# Calculated formation energy and effective electron mass of crystals that contain arsenic

The table below lists the formation energy and effective electron mass of 7 crystals that contain arsenic, all of which were calculated with LDA in CP2K.

```
crystal	formation energy (eV/atom)	electron mass (mₑ)
AlGaIn3As3P2 (Cm)	-0.2953	0.04
Al2In2SbAsP2 (Pm)	-0.2807	0.09
Al2InAs2P (I-4m2)	-0.4195	0.11
AlGaAsP (R3m)	-0.4558	0.12
RbSnAs (P6_3mc)	-0.4007	0.13
Al4AsP3 (R3m)	-0.5976	0.31
Y2GaAsN4 (Pm)	-0.9776	2.62
```

The formation energy ranges from -0.9776 eV/atom for Y2GaAsN4, which has the lowest formation energy, up to -0.2807 eV/atom for Al2In2SbAsP2, which has the highest formation energy. There is a tendency in the table for a higher formation energy to go together with a smaller effective electron mass, even if not every crystal fits it. Al2In2SbAsP2 does not follow this trend, however: its formation energy is higher than that of AlGaIn3As3P2 (-0.2807 eV/atom against -0.2953 eV/atom), yet its effective electron mass, 0.09 mₑ, is larger than the 0.04 mₑ of AlGaIn3As3P2. A mean formation energy of -0.3318 eV/atom is found for the 3 crystals that contain indium, against -0.6079 eV/atom for all the others.